Listed here are 8 crystals of space group P3m1 together with their maximum atomic spin moment and degree of spin polarisation near the Fermi level, as calculated in VASP at the rVV10 level.

```json
[
  {"crystal": "VGe2SbSe5", "max. spin moment of an atom (μB)": 2.018, "degree of spin polarisation (%)": 99.8},
  {"crystal": "VGe2SbTe5", "max. spin moment of an atom (μB)": 2.103, "degree of spin polarisation (%)": 92.3},
  {"crystal": "VGe2PS5", "max. spin moment of an atom (μB)": 1.774, "degree of spin polarisation (%)": 76.7},
  {"crystal": "VWTe2S2", "max. spin moment of an atom (μB)": 0.744, "degree of spin polarisation (%)": 74.2},
  {"crystal": "ReSnSeS3", "max. spin moment of an atom (μB)": 0.835, "degree of spin polarisation (%)": 72.8},
  {"crystal": "Mn2PBr", "max. spin moment of an atom (μB)": 3.633, "degree of spin polarisation (%)": 34.9},
  {"crystal": "Re2SeS3", "max. spin moment of an atom (μB)": 0.312, "degree of spin polarisation (%)": 24.6},
  {"crystal": "Mn2PCl", "max. spin moment of an atom (μB)": 3.636, "degree of spin polarisation (%)": 9.0}
]
```

In terms of degree of spin polarisation near the Fermi level, VGe2SbSe5 comes top with 99.8 % and Mn2PCl bottom with 9.0 %. In this table there is no clear relation between the degree of spin polarisation near the Fermi level and the maximum atomic spin moment. Crystals that contain vanadium, of which there are 4, have a mean degree of spin polarisation near the Fermi level of 85.8 %. The rest average 35.3 %.

It should be borne in mind that such calculations do not establish whether all of these crystals can be made. Some are only on paper.